**Results for crystals of four elements: minimum direct gap, mean nearest-neighbour distance and effective electron mass**

This memo reports the minimum direct gap, mean nearest-neighbour distance and effective electron mass of 8 crystals of four elements. All values were calculated with PBEsol using SIESTA.

| crystal | minimum direct gap (eV) | mean nearest-neighbour distance (Å) | electron mass (mₑ) |
|---|---|---|---|
| RbHSO4 (P2_1/c) | 5.7 | 1.5491 | 0.5 |
| ZrHfTi2O8 (Cm) | 3.0 | 1.9492 | 0.8 |
| BaHfSO2 (P4/mmm) | 2.3 | 2.3589 | 0.4 |
| Cs2InAgF6 (Fm-3m) | 1.8 | 2.3514 | 0.4 |
| Mg2AlAgTe4 (I-42m) | 1.8 | 2.6978 | 0.1 |
| ZnGa4CdSe8 (C2) | 1.4 | 2.4605 | 0.1 |
| ZnPbTeS (R3m) | 1.2 | 2.6342 | 0.4 |
| HfSiSn2O8 (Pmmm) | 1.2 | 1.9683 | 0.3 |

A close match in mean nearest-neighbour distance does not imply a close match in effective electron mass. The mean nearest-neighbour distance of ZrHfTi2O8 is 1.9492 Å and that of HfSiSn2O8 is 1.9683 Å, while the corresponding effective electron masses are 0.8 mₑ and 0.3 mₑ. A tendency is apparent: where the mean nearest-neighbour distance is larger, the effective electron mass is usually smaller. The tendency is not followed by BaHfSO2 and HfSiSn2O8. Here BaHfSO2 has the larger mean nearest-neighbour distance, 2.3589 Å compared with 1.9683 Å, while its effective electron mass of 0.4 mₑ is larger than the value of 0.3 mₑ for HfSiSn2O8. The 4 crystals that contain oxygen have a mean effective electron mass of 0.5 mₑ, compared with 0.2 mₑ for the remaining crystals.